Below are calculated values of the minimum direct gaps for 14 crystals of space group P3m1, obtained with HSE06 in the unnamed plane-wave code. The crystal structures had been relaxed beforehand with PBEsol. The mean atomic mass needs no calculation, as it follows from the formula alone.

```
crystal       mean atomic mass (u)  minimum direct gap (eV)
Si2Ge                        42.93                      1.9
In2AsP                       83.88                      0.9
Al5GaN6                      24.06                      4.8
Zn4Hg2Te3Se3                106.87                      0.3
ScAlIn4As5N                  76.65                      0.2
SiGe3                        61.49                      0.7
YScInN3                      48.45                      2.5
GaIn2P3                      65.38                      1.4
Al2InSbP2                    58.75                      1.3
Al2AsP                       39.96                      2.6
Ga2AsP                       61.34                      1.6
LaLu3O6                      75.98                      5.7
AlIn5Sb6                    110.97                      0.6
LiCuBrF                      42.35                      3.2
```

There is a general tendency for the minimum direct gap to be smaller where the mean atomic mass is higher. LaLu3O6 and Si2Ge run against this tendency. Although the mean atomic mass of LaLu3O6 is higher, 75.98 u as against 42.93 u, its minimum direct gap (5.7 eV) is larger than that of Si2Ge (1.9 eV). ScAlIn4As5N and LaLu3O6 differ little in mean atomic mass, at 76.65 u and 75.98 u, but clearly in minimum direct gap, at 0.2 eV and 5.7 eV.